For 16 point defects in crystals that contain platinum I computed the substitution energy, distance to the site's neighbours and change in volume per atom with PET-OMat-S. The calculations were carried out in UPET 0.3.1, and the table summarizes the results.

| crystal | crystal structure | defect | substitution energy (eV) | mean distance to neighbours (Å) | change in volume (%) |
|---|---|---|---|---|---|
| PtN2 | Pa-3 | Sn-doped, cell of 24 atoms | 0.36 | 2.1742 | 2.25 |
| TiPtGe | half-Heusler | Ir-doped, cell of 24 atoms | 0.32 | 2.5611 | 0.03 |
| Fe3Pt | Cu3Au type | Cu-doped, cell of 32 atoms | 0.91 | 2.5878 | −1.47 |
| Al3Pt2 | P-3m1 | Ni-doped, cell of 30 atoms | 1.13 | 2.6565 | −1.10 |
| Al2Pt | antifluorite | Pb-doped, cell of 24 atoms | 1.89 | 2.7238 | 2.53 |
| Pt2WMo | Pmm2 | Mn-doped, cell of 32 atoms | 0.17 | 2.7771 | −0.60 |
| Ba2SrPt3Sb3 | R32 | Cd-doped, cell of 36 atoms | 1.10 | 2.7828 | 0.07 |
| PdPt3Si2 | C222 | In-doped, cell of 24 atoms | 2.34 | 2.7842 | 2.51 |
| ZrPt3Si4 | Pm | As-doped, cell of 32 atoms | 0.20 | 2.7990 | 1.06 |
| CuPt7 | Fm-3m | Au-doped, cell of 32 atoms | 0.52 | 2.8032 | 0.54 |
| PtRu | R-3m | Ag-doped, +1% biaxial strain in the (0001) plane, cell of 32 atoms | 0.61 | 2.8050 | 0.38 |
| Mg3AlPt2 | Fd-3m | Cu-doped, cell of 24 atoms | 1.85 | 2.8193 | −0.27 |
| Ti6Al16Pt7 | Fm-3m | Cd-doped, cell of 29 atoms | 1.84 | 2.8601 | 1.71 |
| In7Pt3 | Im-3m | Cd-doped, cell of 40 atoms | 0.17 | 2.8632 | −0.11 |
| Nb3Pt | Pm-3n | Ti-doped, cell of 32 atoms | −0.28 | 3.0087 | −0.35 |
| BaPt2S3 | P4_12_12 | Y-doped, cell of 24 atoms | 1.06 | 3.4337 | −1.42 |

The change in volume per atom and the distance to the site's neighbours show no consistent relation across these crystals. I find the largest distance to the site's neighbours for Y-doped BaPt2S3 (3.4337 Å) and the smallest distance to the site's neighbours for Sn-doped PtN2 (2.1742 Å).

I considered neutral defects only, with energies given relative to the pure elements as the reservoirs for added or removed atoms.